Here we turn to 11 crystals that contain nickel, whose density of states near the Fermi level, volume per atom and Fermi velocity were calculated with r2SCAN. All calculations were made in the unnamed code, and the table below sets out the results.

| crystal | structure | DOS within 0.2 eV of the Fermi level (states/eV per atom) | volume per atom (Å³) | mean Fermi velocity (×10⁵ m/s) |
|---|---|---|---|---|
| NiW | CsCl type | 1.28 | 13.196 | 3.132 |
| ZnNi2Ge | Heusler | 0.44 | 11.796 | 6.852 |
| ZnNi2Si | Heusler | 0.41 | 11.122 | 7.240 |
| MnNi2P | Heusler | 0.49 | 11.309 | 4.162 |
| AlNi2Cu | P4/mmm | 0.25 | 11.203 | 4.725 |
| Ni2SbAs | P-6m2 | 0.46 | 15.652 | 6.275 |
| NiSn2 | P-3m1 | 0.39 | 20.271 | 9.615 |
| TiNiSi2 | P4/mmm | 0.46 | 12.529 | 4.238 |
| GaNiAs | half-Heusler | 0.31 | 15.280 | 6.957 |
| NiPd2Sn | Heusler | 0.56 | 15.034 | 6.214 |
| ZrAlNi2 | Heusler | 0.77 | 14.073 | 3.482 |

Of all the crystals in the table, NiW has the highest density of states near the Fermi level, 1.28 states/eV per atom, and AlNi2Cu the lowest, 0.25 states/eV per atom. Crystals with a higher Fermi velocity tend to have a lower density of states near the Fermi level, though the rule is not without exceptions. The tendency does not hold for ZnNi2Ge and AlNi2Cu. Here the crystal with the higher Fermi velocity, ZnNi2Ge (6.852 ×10⁵ m/s against 4.725 ×10⁵ m/s), has the higher density of states near the Fermi level: 0.44 states/eV per atom against 0.25 states/eV per atom.